# Table of degree of spin polarisation near the Fermi level and maximum atomic spin moment for crystals of space group P3m1

The table below lists the degree of spin polarisation near the Fermi level and maximum atomic spin moment of 9 crystals of space group P3m1, calculated with rSCAN in VASP 6.6.1. All calculations start from structures that had already been relaxed with PBEsol. The mean atomic mass needs no calculation, since the formula alone fixes it.

| crystal | degree of spin polarisation (%) | mean atomic mass (u) | max. spin moment of an atom (μB) |
|---|---|---|---|
| In2Co2NiAu | 37 | 100.53 | 1.35 |
| CoRh | 19 | 80.92 | 2.02 |
| Co2RhRu | 19 | 80.46 | 1.92 |
| CoNiSn | 30 | 78.78 | 1.34 |
| InCoNi | 42 | 77.48 | 1.46 |
| VWN2 | 59 | 65.70 | 0.83 |
| VSiSnC | 42 | 52.44 | 2.55 |
| CdCuO2 | 78 | 51.99 | 0.63 |
| TiNbCrN3 | 13 | 39.13 | 2.57 |

Of all the crystals listed, CdCuO2 comes out with the highest degree of spin polarisation near the Fermi level (78 %), while TiNbCrN3 has the lowest (13 %). The maximum atomic spin moment mostly falls as the degree of spin polarisation near the Fermi level rises. VSiSnC does not fit this tendency. Its degree of spin polarisation near the Fermi level is higher than that of CoNiSn (42 % against 30 %), yet its maximum atomic spin moment is larger (2.55 μB against 1.34 μB).

Calculations of this kind do not show whether all of these crystals can actually be made, and some of them exist only on paper.